Results for crystals that contain tantalum: volume per atom and formation energy

For 12 crystals that contain tantalum, we calculated volume per atom and formation energy with PET-MAD-S 1.6 as implemented in UPET 0.3.1, and the results are collected below. The mean atomic mass in the table is not a calculated result: it follows directly from the chemical formula.

| crystal | mean atomic mass (u) | volume per atom (Å³) | formation energy (eV/atom) |
|---|---|---|---|
| Ta3V2C5 (Immm) | 70.5 | 10.322 | −0.67 |
| Ta4VCN4 (Cm) | 84.3 | 10.527 | −1.20 |
| TiTa2NbC4 (P2/m) | 68.8 | 10.904 | −0.83 |
| HfTaN2 (P-6m2) | 96.9 | 10.970 | −1.62 |
| HfTa3WC5 (Imm2) | 96.5 | 11.157 | −0.63 |
| Ti2TaNbSi4 (Pmm2) | 60.2 | 15.242 | −0.41 |
| Ta5Si3 (P6_3/mcm) | 123.6 | 15.850 | −0.55 |
| TaW7 (P-4m2) | 183.5 | 16.416 | 0.07 |
| TaW2 (Fmmm) | 182.9 | 16.543 | −0.05 |
| TaAs (I4_1md) | 127.9 | 17.325 | −0.63 |
| TaAu3 (P4/mmm) | 193.0 | 17.577 | −0.09 |
| TaSe4 (P4/mcc) | 99.4 | 22.961 | −0.57 |

If you compare crystals two at a time, the one with the larger volume per atom mostly also has the higher mean atomic mass. The tendency does not hold for TaSe4 compared with TaW7. Although the volume per atom of TaSe4 is larger, at 22.961 Å³ against 16.416 Å³, its mean atomic mass of 99.4 u is lower than the 183.5 u of TaW7. With volumes per atom of 17.325 Å³ and 17.577 Å³, TaAs and TaAu3 are almost alike in this respect, yet their mean atomic masses differ clearly (127.9 u and 193.0 u).